## Sheets that contain oxygen: electron affinity, band gap and ionisation energy

Calculated electron affinity, band gap and ionisation energy for 7 sheets that contain oxygen follow. Method: PBE0@PBE, program: GPAW 26.7.0. Structures were relaxed beforehand with r2SCAN+D3(BJ).

```
crystal          form  electron affinity (eV)  band gap (eV)  ionisation energy (eV)
PbO          3 layers                     2.0           3.92                    5.93
MgH2O2   single layer                     0.6           5.64                    6.28
CaH2O2       2 layers                     0.6           6.07                    6.64
AlHO2    single layer                     0.7           6.54                    7.26
AgNO2        3 layers                     4.8           3.04                    7.84
BiClO    single layer                     4.0           4.47                    8.50
Ge2CO2       3 layers                     5.1           3.67                    8.73
```

At the top of the band gap range is AlHO2 with 6.54 eV. At the bottom is AgNO2 with 3.04 eV. A larger band gap generally goes with a smaller electron affinity, though not in every case. AlHO2 and MgH2O2 go against this tendency. AlHO2 has the larger band gap (6.54 eV against 5.64 eV), yet its electron affinity is larger: 0.7 eV against 0.6 eV.